This table covers 8 crystals of two elements. Listed are minimum optical phonon frequency and volume per atom, calculated at the MACE-MPA-0 level with MACE.

| crystal | min. optical phonon at Γ (cm⁻¹) | volume per atom (Å³) |
|---|---|---|
| LiH (P6_3/mmc) | 307 | 9.560 |
| Fe2Pd (C2/c) | 93 | 13.399 |
| FePd3 (I4/mmm) | 130 | 14.745 |
| ReW3 (P4_2/mmc) | 51 | 16.019 |
| CuAu2 (I4/mmm) | 64 | 16.132 |
| NiAs2 (fluorite) | 130 | 17.122 |
| NiSn (NiAs type) | 132 | 17.662 |
| ZrNb5 (P2/m) | 69 | 18.981 |

At the top of the volume per atom range is ZrNb5 with 18.981 Å³. At the bottom is LiH with 9.560 Å³. In this table, minimum optical phonon frequency and volume per atom show no clear relation.